Net spin moments per atom across crystals of space group Cmmm

Calculations with PBEsol in FLEUR MaX-R8.1 supplied the net spin moments per atom shown for the 13 crystals of space group Cmmm in this table. The crystal structures used here had been relaxed beforehand with PBE. The mean atomic mass needs no calculation of this kind, since it is fixed by the formula of each crystal.

```json
[
  {"crystal": "ZrFeH2", "mean atomic mass (u)": 37.3, "net moment per atom (μB)": 0.000},
  {"crystal": "VBiN2F2", "mean atomic mass (u)": 54.3, "net moment per atom (μB)": 0.175},
  {"crystal": "TiTaO4", "mean atomic mass (u)": 48.8, "net moment per atom (μB)": 0.118},
  {"crystal": "Al6CoPt5", "mean atomic mass (u)": 99.7, "net moment per atom (μB)": 0.063},
  {"crystal": "Ni3Cu", "mean atomic mass (u)": 59.9, "net moment per atom (μB)": 0.385},
  {"crystal": "Ni3Pd", "mean atomic mass (u)": 70.6, "net moment per atom (μB)": 0.532},
  {"crystal": "TaCrO4", "mean atomic mass (u)": 49.5, "net moment per atom (μB)": 0.500},
  {"crystal": "Fe3Co2Pd", "mean atomic mass (u)": 65.3, "net moment per atom (μB)": 2.075},
  {"crystal": "FeCoF4", "mean atomic mass (u)": 31.8, "net moment per atom (μB)": 0.234},
  {"crystal": "Fe3Co2Pt", "mean atomic mass (u)": 80.1, "net moment per atom (μB)": 2.042},
  {"crystal": "Fe3Co2Ni", "mean atomic mass (u)": 57.3, "net moment per atom (μB)": 2.072},
  {"crystal": "Al6CoIr5", "mean atomic mass (u)": 98.5, "net moment per atom (μB)": 0.045},
  {"crystal": "Mn2Cd2N", "mean atomic mass (u)": 69.7, "net moment per atom (μB)": 0.000}
]
```

Plotted against each other, the mean atomic mass and the net spin moment per atom of these crystals scatter without a clear trend. The net spin moment per atom follows no steady course down the group in the series Fe3Co2Ni 2.072 μB, Fe3Co2Pd 2.075 μB, Fe3Co2Pt 2.042 μB.